Computed band gap, bulk modulus and shear modulus of selected crystals of space group P-43m

The following values of the band gap, bulk modulus and shear modulus refer to 16 crystals of space group P-43m and were obtained from PBE calculations performed with GPAW. The mean atomic mass in the table is not a result of the calculations but follows directly from the chemical formula.

| crystal | band gap (eV) | bulk modulus (GPa) | mean atomic mass (u) | shear modulus (GPa) |
|---|---|---|---|---|
| Si3SnC4 | 1.743 | 186.83 | 31.38 | 145.87 |
| ZrTi3Ni4Sn4 | 0.456 | 124.64 | 78.70 | 69.64 |
| MgZn3O4 | 1.283 | 124.45 | 35.56 | 42.32 |
| Al4AsP3 | 1.317 | 78.72 | 34.47 | 44.95 |
| Si3Ge5 | 0.265 | 71.06 | 55.93 | 52.93 |
| Ga3AlAs4 | 0.524 | 64.19 | 66.98 | 39.87 |
| Si3Ge4Pb | 0.000 | 59.82 | 72.75 | 41.08 |
| Li4Zn3CdAs4 | 0.343 | 52.80 | 53.00 | 36.85 |
| Cd4TeS3 | 0.654 | 46.47 | 84.18 | 16.39 |
| SiGe4Pb3 | 0.000 | 42.03 | 117.53 | 22.77 |
| Hg4Te3Se | 0.000 | 36.28 | 158.02 | 12.85 |
| NaAg3I4 | 1.806 | 21.17 | 106.78 | 4.19 |
| K4SnS4 | 1.805 | 16.58 | 44.82 | 7.99 |
| Rb4SnS4 | 1.922 | 13.54 | 65.42 | 6.40 |
| Na3AgI4 | 2.915 | 13.13 | 85.56 | 2.39 |
| Cs4SnS4 | 2.168 | 11.02 | 86.51 | 4.84 |

With 145.87 GPa, Si3SnC4 shows the highest shear modulus of the set, while Na3AgI4, with 2.39 GPa, shows the lowest. A tendency can be seen for the shear modulus to be higher in those crystals whose bulk modulus is higher.

An exception is MgZn3O4 compared with Si3Ge5: its bulk modulus is higher, 124.45 GPa against 71.06 GPa, yet its shear modulus, 42.32 GPa, is lower than the 52.93 GPa of Si3Ge5. A mean shear modulus of 65.66 GPa is found for the 4 entries that contain silicon, compared with 24.06 GPa for the rest of the table.